Values of maximum shift of a host atom and outward shift of the neighbours for 11 point defects in crystals that contain germanium are given below. They were calculated with SevenNet 0.13.0 at the SevenNet-0 level.

| crystal | crystal structure | defect | max. shift of a host atom (Å) | mean outward shift of neighbours (Å) |
|---|---|---|---|---|
| Si4Ge | R3m | Si vacancy (site 4 of 8), cell of 29 atoms | 0.24 | -0.21 |
| Si3Ge3Sn2 | Pm | Ge-on-Sn antisite (site 1 of 2), cell of 32 atoms | 0.13 | -0.13 |
| Si5Ge2SnC4 | P3m1 | Sn-on-Si antisite (site 3 of 5), cell of 36 atoms | 0.33 | 0.23 |
| ZnCdGe2O6 | R3 | Cd-on-Zn antisite, cell of 40 atoms | 0.12 | 0.11 |
| Si4Ge4SnC | Cm | Ge vacancy (site 4 of 4), cell of 29 atoms | 0.97 | -0.54 |
| Zr2SiGeO8 | I-4 | Ge-on-Zr antisite (site 2 of 2), cell of 24 atoms | 0.14 | -0.05 |
| Si4Ge7Sn | P3m1 | Si vacancy (site 4 of 4), cell of 35 atoms | 0.35 | -0.25 |
| Na6GeSe | P-6m2 | Na vacancy (11-fold site), cell of 23 atoms | 0.83 | -0.26 |
| SiGe | C2/m | Si vacancy (site 2 of 3), cell of 35 atoms | 0.37 | -0.23 |
| InAgGeSe4 | I-4 | Ag vacancy, cell of 34 atoms | 0.15 | -0.13 |
| Si7Ge3 | Imm2 | Ge-on-Si antisite (site 4 of 4), cell of 30 atoms | 0.05 | 0.04 |

The Sn-on-Si antisite in Si5Ge2SnC4 and the Ge vacancy in Si4Ge4SnC mark the two ends of the outward shift of the neighbours range. The value is 0.23 Å for the Sn-on-Si antisite in Si5Ge2SnC4 and -0.54 Å for the Ge vacancy in Si4Ge4SnC. A larger outward shift of the neighbours tends to go with a smaller maximum shift of a host atom. This is a tendency, not a strict rule. The tendency does not hold for the Sn-on-Si antisite in Si5Ge2SnC4 and the Ge-on-Sn antisite in Si3Ge3Sn2. Here the Sn-on-Si antisite in Si5Ge2SnC4 has the larger outward shift of the neighbours, 0.23 Å against -0.13 Å, but a larger maximum shift of a host atom, 0.33 Å against 0.13 Å.